### Films that contain aluminium: ionisation energy and minimum direct gap

We tabulate the ionisation energy and minimum direct gap for 9 films that contain aluminium. Every entry was calculated. The method is PBE+D4, and the program is VASP 6.6.1. A separate relaxation with PBEsol gave the crystal structures.

<table>
<tr><th>crystal</th><th>crystal structure</th><th>film</th><th>ionisation energy (eV)</th><th>minimum direct gap (eV)</th></tr>
<tr><td>Al2O3(001)</td><td>C2/m</td><td>10.9 Å</td><td>6.6</td><td>2.8</td></tr>
<tr><td>GaAlAs2(11-20)</td><td>P3m1</td><td>4.0 Å</td><td>5.6</td><td>1.9</td></tr>
<tr><td>Al2Ga5N7(110)</td><td>–</td><td>11 Å, Al at the surface</td><td>5.4</td><td>1.9</td></tr>
<tr><td>BaAl2Te4(100)</td><td>I422</td><td>12.7 Å</td><td>5.4</td><td>1.8</td></tr>
<tr><td>Al2GaP2N(11-20)</td><td>P3m1</td><td>5.5 Å</td><td>5.3</td><td>0.8</td></tr>
<tr><td>AlBBiAs(11-20)</td><td>R3m</td><td>3.9 Å</td><td>4.9</td><td>1.3</td></tr>
<tr><td>AlN(110)</td><td>rock salt</td><td>17.2 Å</td><td>4.5</td><td>1.3</td></tr>
<tr><td>CaAl2Si2(11-20)</td><td>P-3m1</td><td>8.3 Å</td><td>3.9</td><td>0.8</td></tr>
<tr><td>SrAl2Si2(11-20)</td><td>P-3m1</td><td>8.4 Å</td><td>3.6</td><td>0.8</td></tr>
</table>

Crystals with a higher ionisation energy mostly have a larger minimum direct gap as well. This is a tendency, not a strict rule. Compare Al2GaP2N(11-20) with AlN(110). The ionisation energy is higher for Al2GaP2N(11-20), at 5.3 eV against 4.5 eV. The minimum direct gap of Al2GaP2N(11-20), 0.8 eV, is nevertheless smaller than that of AlN(110), 1.3 eV. Compare BaAl2Te4(100) with Al2GaP2N(11-20). Their ionisation energies are close, 5.4 eV and 5.3 eV. Their minimum direct gaps are not, 1.8 eV and 0.8 eV.